**Computed elastic constant C13, elastic constant C33 and effective hole mass of crystals that contain silicon**

The table summarizes the elastic constant C13, elastic constant C33 and effective hole mass computed for 6 crystals that contain silicon, using the r2SCAN method as implemented in the unnamed code.

| crystal | C13 (GPa) | C33 (GPa) | hole mass (mₑ) |
|---|---|---|---|
| Si2Ge3Sn (I-4m2) | 46.6 | 126 | 0.1 |
| Si7Ge5 (P3m1) | 27.3 | 209 | 0.2 |
| La2Si3N4O3 (P-42_1m) | 96.7 | 253 | 1.4 |
| LaNbSiGeO8 (I-4m2) | 133.1 | 390 | 1.2 |
| SiSnC2 (P3m1) | 58.3 | 436 | 0.5 |
| HfSi2SnO8 (I-4m2) | 155.2 | 480 | 2.3 |

In most cases, the elastic constant C13 is higher where the effective hole mass is larger. One counterexample is found in Si7Ge5, whose effective hole mass is larger than that of Si2Ge3Sn (0.2 mₑ against 0.1 mₑ) while its elastic constant C13 is lower (27.3 GPa against 46.6 GPa). The effective hole masses range from 0.1 mₑ for Si2Ge3Sn to 2.3 mₑ for HfSi2SnO8. The mean effective hole mass is 1.6 mₑ for the 3 members that contain oxygen and 0.3 mₑ for the remainder of the set.